### Crystals of three elements: density and mean nearest-neighbour distance

For 17 crystals of three elements, we calculated the density and mean nearest-neighbour distance with PET-OMat-S in UPET, and the results are gathered in the table below. The mean atomic mass is not a calculated result. It follows directly from the chemical formula.

<table>
<tr><th>crystal</th><th>structure</th><th>mean atomic mass (u)</th><th>density (g/cm³)</th><th>mean nearest-neighbour distance (Å)</th></tr>
<tr><td>K2NiF4</td><td>I4/mmm</td><td>30</td><td>3.23</td><td>2.2098</td></tr>
<tr><td>KLaTe2</td><td>R-3m</td><td>108</td><td>4.53</td><td>3.3377</td></tr>
<tr><td>Co3O2F4</td><td>Pmn2_1</td><td>32</td><td>4.73</td><td>1.9240</td></tr>
<tr><td>RbRu2O6</td><td>Fd-3m</td><td>43</td><td>4.86</td><td>2.0518</td></tr>
<tr><td>Sr4PdPb</td><td>Pmn2_1</td><td>111</td><td>4.92</td><td>3.2576</td></tr>
<tr><td>WPO5</td><td>P4/nmm</td><td>42</td><td>5.78</td><td>1.6579</td></tr>
<tr><td>SrAgAs</td><td>P6_3/mmc</td><td>90</td><td>5.85</td><td>2.8879</td></tr>
<tr><td>CdCo2O4</td><td>spinel</td><td>42</td><td>6.50</td><td>1.9746</td></tr>
<tr><td>LaMg2Ni9</td><td>R-3m</td><td>60</td><td>7.26</td><td>2.5088</td></tr>
<tr><td>Hf2Ti5N7</td><td>C2/m</td><td>50</td><td>8.00</td><td>2.1469</td></tr>
<tr><td>WSiC2</td><td>Cm</td><td>59</td><td>8.32</td><td>1.9214</td></tr>
<tr><td>ZrTa2N3</td><td>P-6</td><td>83</td><td>11.33</td><td>2.1095</td></tr>
<tr><td>Ta2NbN3</td><td>P-6</td><td>83</td><td>11.81</td><td>2.0893</td></tr>
<tr><td>LuPtSn</td><td>P-62m</td><td>163</td><td>12.75</td><td>2.8593</td></tr>
<tr><td>MnNi3Pt2</td><td>P4/mmm</td><td>104</td><td>13.30</td><td>2.5737</td></tr>
<tr><td>HfTaN2</td><td>P-3m1</td><td>97</td><td>13.94</td><td>2.2614</td></tr>
<tr><td>AgAuPt2</td><td>P2/m</td><td>174</td><td>17.49</td><td>2.8326</td></tr>
</table>

There is a general tendency for the mean atomic mass to be higher in crystals whose mean nearest-neighbour distance is larger. Compare K2NiF4 with WSiC2. Although the mean nearest-neighbour distance of K2NiF4 (2.2098 Å) is larger than that of WSiC2 (1.9214 Å), the mean atomic mass of K2NiF4 (30 u) is lower than that of WSiC2 (59 u). The mean nearest-neighbour distance of SrAgAs (2.8879 Å) is close to that of LuPtSn (2.8593 Å). Their mean atomic mass, however, is quite different, 90 u for SrAgAs and 163 u for LuPtSn. For the mean nearest-neighbour distance, the two extremes are KLaTe2, at 3.3377 Å, and WPO5, at 1.6579 Å.